The formation energy, density and volume per atom of 8 crystals of space group Cm were calculated with r2SCAN in VASP, and the results are collected in the following table. Unlike the other columns, the mean atomic mass is determined by the formula alone and was not calculated.

```
crystal        formation energy (eV/atom)  density (g/cm³)  volume per atom (Å³)  mean atomic mass (u)
Ca2AsP5                           −0.7110            3.092                20.803                    39
Ga5AsP4                           −0.5049            4.388                20.718                    55
AlGa4InSb6                        −0.2245            5.311                29.993                    96
GaInAs2                           −0.4056            5.425                25.589                    84
ZnCd2Hg3Te3S3                     −0.3856            6.458                29.377                   114
GaIn3Te3Se                        −0.3750            6.497                27.985                   109
TiRuW2O8                          −2.1313            7.782                11.463                    54
Ta3V3B8                           −0.8166            9.810                 9.457                    56
```

AlGa4InSb6 and Ta3V3B8 mark the two ends of the volume per atom range, at 29.993 Å³ and 9.457 Å³ respectively. A higher formation energy is, for most entries, accompanied by a larger volume per atom. One exception concerns Ga5AsP4 and Ca2AsP5. The formation energy is higher for Ga5AsP4 (−0.5049 eV/atom) than for Ca2AsP5 (−0.7110 eV/atom), whereas the volume per atom is smaller for Ga5AsP4 (20.718 Å³) than for Ca2AsP5 (20.803 Å³). Averaged over the 3 crystals that contain indium, the volume per atom is 27.856 Å³. For the remaining crystals the mean is 18.364 Å³.